### Density and mean nearest-neighbour distance for a set of crystals that contain rubidium

This table contains density and mean nearest-neighbour distance of 16 crystals that contain rubidium. The values come from PET-OMat-S calculations run in UPET. Mean atomic mass is given for reference and is fixed by the formula of each crystal.

```json
[
  {"crystal": "Cs3RbAu7Sn2", "structure": "R3m", "density (g/cm³)": 8.19, "mean atomic mass (u)": 161.57, "mean nearest-neighbour distance (Å)": 3.00},
  {"crystal": "Rb2PtC2", "structure": "P-3m1", "density (g/cm³)": 4.78, "mean atomic mass (u)": 78.01, "mean nearest-neighbour distance (Å)": 2.19},
  {"crystal": "RbLaSe2", "structure": "R-3m", "density (g/cm³)": 4.57, "mean atomic mass (u)": 95.58, "mean nearest-neighbour distance (Å)": 3.16},
  {"crystal": "RbKCd2F6", "structure": "Fm-3m", "density (g/cm³)": 4.26, "mean atomic mass (u)": 46.34, "mean nearest-neighbour distance (Å)": 2.43},
  {"crystal": "Rb2SnF6", "structure": "P-3", "density (g/cm³)": 4.08, "mean atomic mass (u)": 44.85, "mean nearest-neighbour distance (Å)": 2.23},
  {"crystal": "RbGeI3", "structure": "P2_1/m", "density (g/cm³)": 3.88, "mean atomic mass (u)": 107.76, "mean nearest-neighbour distance (Å)": 2.96},
  {"crystal": "RbCr5S8", "structure": "C2/m", "density (g/cm³)": 3.72, "mean atomic mass (u)": 42.99, "mean nearest-neighbour distance (Å)": 2.45},
  {"crystal": "RbKMn2F6", "structure": "Fm-3m", "density (g/cm³)": 3.67, "mean atomic mass (u)": 34.84, "mean nearest-neighbour distance (Å)": 2.32},
  {"crystal": "Cs3RbCl4", "structure": "P4/mmm", "density (g/cm³)": 3.61, "mean atomic mass (u)": 78.25, "mean nearest-neighbour distance (Å)": 3.58},
  {"crystal": "RbI", "structure": "rock salt", "density (g/cm³)": 3.35, "mean atomic mass (u)": 106.18, "mean nearest-neighbour distance (Å)": 3.75},
  {"crystal": "Rb4MoSe2S2", "structure": "Cmm2", "density (g/cm³)": 3.34, "mean atomic mass (u)": 73.32, "mean nearest-neighbour distance (Å)": 2.84},
  {"crystal": "RbK3Te4Se", "structure": "Imm2", "density (g/cm³)": 3.32, "mean atomic mass (u)": 88.01, "mean nearest-neighbour distance (Å)": 3.10},
  {"crystal": "RbKInCuCl6", "structure": "F-43m", "density (g/cm³)": 3.23, "mean atomic mass (u)": 51.56, "mean nearest-neighbour distance (Å)": 2.74},
  {"crystal": "Rb2Li2SeS", "structure": "Pmm2", "density (g/cm³)": 3.19, "mean atomic mass (u)": 49.31, "mean nearest-neighbour distance (Å)": 2.84},
  {"crystal": "RbBr", "structure": "rock salt", "density (g/cm³)": 3.17, "mean atomic mass (u)": 82.69, "mean nearest-neighbour distance (Å)": 3.51},
  {"crystal": "Rb2ClF", "structure": "Pma2", "density (g/cm³)": 2.83, "mean atomic mass (u)": 56.35, "mean nearest-neighbour distance (Å)": 2.85}
]
```

Crystals with a larger mean nearest-neighbour distance tend to have a higher mean atomic mass as well. Cs3RbCl4 and RbGeI3 do not follow this tendency. Cs3RbCl4 has the larger mean nearest-neighbour distance (3.58 Å against 2.96 Å), but its mean atomic mass is lower (78.25 u against 107.76 u). RbI has the largest mean nearest-neighbour distance, at 3.75 Å. Rb2PtC2 has the smallest, at 2.19 Å.